# Crystals that contain titanium: band gap, mean nearest-neighbour distance and density

The values in the table are not measured but calculated: band gap, mean nearest-neighbour distance and density for 7 crystals that contain titanium, obtained with PBE+U in SIESTA. The mean atomic mass is not a result of the calculations. It follows directly from the chemical formula.

| crystal | structure | band gap (eV) | mean nearest-neighbour distance (Å) | mean atomic mass (u) | density (g/cm³) |
|---|---|---|---|---|---|
| MgTiO3 | R-3 | 3.680 | 1.94 | 24 | 3.714 |
| MgTiO3 | R3c | 3.462 | 1.94 | 24 | 3.738 |
| Ti2GeO6 | C222 | 3.723 | 1.80 | 29 | 2.484 |
| TiRuO3 | R-3 | 0.441 | 2.02 | 39 | 6.091 |
| Sr2ZrTiO6 | Fm-3m | 2.562 | 2.17 | 41 | 5.061 |
| BaTi2SnO6 | Fm-3m | 1.946 | 2.17 | 45 | 5.747 |
| HfTi2Pb3O9 | Cmm2 | 2.576 | 2.08 | 69 | 8.470 |

The highest density in the table is that of HfTi2Pb3O9, at 8.470 g/cm³. At the other end stands Ti2GeO6, with 2.484 g/cm³. Here the density and the band gap tend to move in opposite directions. A case that runs against it is HfTi2Pb3O9, whose density of 8.470 g/cm³ exceeds the 5.747 g/cm³ of BaTi2SnO6, while its band gap of 2.576 eV is larger than the value for BaTi2SnO6, 1.946 eV.